Computed bulk modulus, minimum direct gap and Poisson's ratio, crystals that contain selenium

Calculated values of bulk modulus, minimum direct gap and Poisson's ratio follow for 11 crystals that contain selenium. Method: GFN1-xTB. Program: tblite.

<table>
<tr><th>crystal</th><th>structure</th><th>bulk modulus (GPa)</th><th>minimum direct gap (eV)</th><th>Poisson's ratio</th></tr>
<tr><td>WMoSe3S</td><td>Cm</td><td>52</td><td>1.477</td><td>0.23</td></tr>
<tr><td>ZrSe2</td><td>Pa-3</td><td>75</td><td>0.189</td><td>0.29</td></tr>
<tr><td>WMoSe2S2</td><td>P-6m2</td><td>54</td><td>1.420</td><td>0.27</td></tr>
<tr><td>ZrSe2</td><td>I4_1/amd</td><td>46</td><td>0.480</td><td>0.26</td></tr>
<tr><td>ZrSe2</td><td>Pca2_1</td><td>63</td><td>0.442</td><td>0.29</td></tr>
<tr><td>WSeS</td><td>P6_3mc</td><td>60</td><td>2.082</td><td>0.23</td></tr>
<tr><td>W2Mo2SeS7</td><td>Pm</td><td>57</td><td>1.496</td><td>0.27</td></tr>
<tr><td>W2Mo2SeS7</td><td>P3m1</td><td>58</td><td>1.273</td><td>0.28</td></tr>
<tr><td>WMoSe4</td><td>P-6m2</td><td>49</td><td>1.284</td><td>0.25</td></tr>
<tr><td>WSeS</td><td>R3m</td><td>61</td><td>2.137</td><td>0.20</td></tr>
<tr><td>ZrSe2</td><td>P2_1/c</td><td>46</td><td>0.577</td><td>0.26</td></tr>
</table>

A higher Poisson's ratio tends to go with a smaller minimum direct gap, though not in every case. Not every pair follows the tendency. W2Mo2SeS7 (Pm) has a higher Poisson's ratio than WMoSe4 (0.27 and 0.25), but its minimum direct gap is larger (1.496 eV and 1.284 eV). The same holds for WMoSe2S2 compared with ZrSe2 (I4_1/amd). The Poisson's ratio of WMoSe2S2, 0.27, is higher than the 0.26 of ZrSe2 (I4_1/amd), yet its minimum direct gap, 1.420 eV, is larger than 0.480 eV.

Some of these crystals exist only on paper. Calculations of this sort do not show whether they can all be made.